### Computed shear modulus and lattice parameter a across crystals of the CsCl type

This table gives the shear modulus and lattice parameter a of 7 crystals of the CsCl type as calculated with SevenNet-l3i5 in SevenNet 0.13.0.

<table>
<tr><th>crystal</th><th>shear modulus (GPa)</th><th>a (Å)</th></tr>
<tr><td>LiMg</td><td>8.27</td><td>3.43</td></tr>
<tr><td>MgAu</td><td>9.03</td><td>3.31</td></tr>
<tr><td>MgPd</td><td>12.24</td><td>3.19</td></tr>
<tr><td>AlIr</td><td>42.03</td><td>3.02</td></tr>
<tr><td>AlNi</td><td>45.23</td><td>2.89</td></tr>
<tr><td>MnSi</td><td>63.24</td><td>2.82</td></tr>
<tr><td>RuSi</td><td>71.29</td><td>2.94</td></tr>
</table>

No crystal here exceeds LiMg in lattice parameter a, which reaches 3.43 Å, and none falls below MnSi, which comes to 2.82 Å. As a rule, where the shear modulus is higher, the lattice parameter a is smaller. RuSi and AlNi go against this tendency: RuSi has the higher shear modulus (71.29 GPa against 45.23 GPa), yet its lattice parameter a is larger, 2.94 Å against 2.89 Å. For the 3 crystals that contain magnesium, the lattice parameter a averages 3.31 Å. The others average 2.92 Å.